Survey of volume per atom and maximum zone-centre phonon frequency without LO shift across crystals of space group R3

The following 12 crystals of space group R3 were calculated with SevenNet-l3i5. The program was SevenNet. The table shows their volume per atom and maximum zone-centre phonon frequency without LO shift. The column for mean atomic mass is taken from the formula alone, not from the calculations.

\begin{tabular}{lrrr}
\hline
crystal & volume per atom (Å³) & mean atomic mass (u) & max. phonon at Γ, no LO shift (cm⁻¹) \\
\hline
Ru4SiGe3 & 14.4 & 81 & 397 \\
Al2GaInSe6 & 22.9 & 71 & 269 \\
AlB6Sb7 & 20.0 & 67 & 524 \\
Ge3Sn3P8 & 22.1 & 59 & 323 \\
Ta2AgHO6 & 12.9 & 57 & 1157 \\
MgHgGeSnO6 & 11.9 & 51 & 612 \\
Al2GaInS6 & 19.2 & 43 & 359 \\
V2CdGeO6 & 12.3 & 38 & 674 \\
Al2GaInO6 & 10.1 & 33 & 670 \\
MgTi2GeO6 & 11.4 & 29 & 618 \\
Sc2AlN3 & 12.7 & 26 & 661 \\
Mg2SiGeO6 & 9.5 & 25 & 721 \\
\hline
\end{tabular}

The maximum zone-centre phonon frequency without LO shift and the volume per atom tend to move in opposite directions. Where the maximum zone-centre phonon frequency without LO shift is higher, the volume per atom is mostly smaller. Compare Ta2AgHO6 and MgTi2GeO6. The maximum zone-centre phonon frequency without LO shift of Ta2AgHO6 is higher, at 1157 cm⁻¹ against 618 cm⁻¹. Yet its volume per atom is larger: 12.9 Å³ against 11.4 Å³.